**A survey of crystals of four elements by calculated elastic constant C33, bulk modulus and elastic constant C11**

Calculations with SevenNet-0 in SevenNet 0.13.0 supply the elastic constant C33, bulk modulus and elastic constant C11 of the 10 crystals of four elements gathered in the following table. Only the mean atomic mass was not calculated, since it follows directly from the formula.

```
crystal     structure  C33 (GPa)  mean atomic mass (u)  bulk modulus (GPa)  C11 (GPa)
MgAlInO4          R3m      240.1                 32.87               152.7     229.17
Sc2SeSO        P6_3mc      146.5                 43.39                90.5     147.71
NaLiI6O16         P-4       35.8                 43.64                19.8      25.51
NaLaSn2O6      P4/mmm      250.4                 49.53               136.5     247.20
ZnAlFe2Co4     P4/mmm      209.0                 54.97               184.9     316.17
Ba3HfTi2O9      P-3m1      292.7                 55.35               160.7     294.98
InAg5AsO6        P312      196.6                 63.47               114.3     162.89
AlGaCu2Se4      P-3m1      221.6                 67.46                62.9      75.10
Ti4W2CN         P-3m1      348.4                 73.15               219.8     326.59
InAuPdSn         P3m1      132.5                134.23                79.2      85.94
```

Broadly, the bulk modulus and the elastic constant C11 move in the same direction: the higher the one, the higher the other, with some exceptions. One exception is MgAlInO4: its bulk modulus is higher than that of NaLaSn2O6 (152.7 GPa against 136.5 GPa), yet its elastic constant C11, 229.17 GPa, is lower than that of NaLaSn2O6, 247.20 GPa.